**Calculated substitution energy, change in volume per atom and distance to the site's neighbours of silver-doped crystals that contain oxygen**

This table holds the substitution energy, change in volume per atom and distance to the site's neighbours for 11 silver-doped crystals that contain oxygen. None of it is measured: the numbers were computed with MACE-MPA-0, using MACE 0.3.16.

| crystal | crystal structure | defect | substitution energy (eV) | change in volume (%) | mean distance to neighbours (Å) |
|---|---|---|---|---|---|
| Sr2HfRuO6 | C2/m | Ag-doped, cell of 40 atoms | 5.7 | -0.673 | 2.9238 |
| HfAl2CdO6 | P-3m1 | Ag-doped, cell of 40 atoms | 2.7 | -0.333 | 2.3121 |
| SrTiO3 | cubic perovskite | Ag-doped, cell of 40 atoms | 6.8 | -0.330 | 2.8405 |
| SrCu2O2 | I4_1/amd | Ag-doped, cell of 30 atoms | 4.5 | -0.257 | 2.8295 |
| GeSnO4 | P-42_1m | Ag-doped, cell of 24 atoms | 6.2 | 0.085 | 2.1057 |
| Na2Be2O3 | P2_1/c | Ag-doped, cell of 28 atoms | 2.9 | 1.461 | 2.3866 |
| AlCuO2 | P6_3/mmc | Ag-doped, cell of 32 atoms | 0.7 | 1.543 | 2.0525 |
| Mg3Zn2CdO6 | P3m1 | Ag-doped, cell of 36 atoms | 5.5 | 1.591 | 2.2879 |
| Mg3ZnO4 | Cmmm | Ag-doped, cell of 32 atoms | 3.2 | 2.077 | 2.3036 |
| MgScGaO4 | R3m | Ag-doped, cell of 28 atoms | 6.0 | 2.186 | 2.2243 |
| HfSiO4 | Cmmm | Ag-doped, cell of 24 atoms | 8.3 | 6.059 | 2.1673 |

Plotting the substitution energy against the change in volume per atom for this set gives no clear pattern. The highest substitution energy belongs to Ag-doped HfSiO4, with 8.3 eV, and the lowest substitution energy to Ag-doped AlCuO2, with 0.7 eV. Ag-doped HfAl2CdO6 and Ag-doped SrTiO3 have nearly the same change in volume per atom, -0.333 % and -0.330 %, but clearly different values of the substitution energy, 2.7 eV and 6.8 eV.